## Single layers that contain tellurium: electron affinity and ionisation energy

Calculated values (TPSS, VASP) of the electron affinity and ionisation energy are tabulated for 7 single layers that contain tellurium.

```
crystal      electron affinity (eV)  ionisation energy (eV)
Sn3Te2S4                       5.15                     6.0
PbBi2Te4                       4.40                     5.5
BiSb3Te4S2                     4.35                     5.2
BiSb3Te4Se2                    4.40                     5.1
BiSb3Te4SeS                    4.37                     5.1
Sb2Te3                         4.27                     5.0
MnBi2Te4                       3.99                     4.9
```

The ionisation energy and the electron affinity tend to increase together. An exception is BiSb3Te4S2: its ionisation energy is higher than that of BiSb3Te4Se2 (5.2 eV against 5.1 eV), yet its electron affinity is smaller (4.35 eV against 4.40 eV).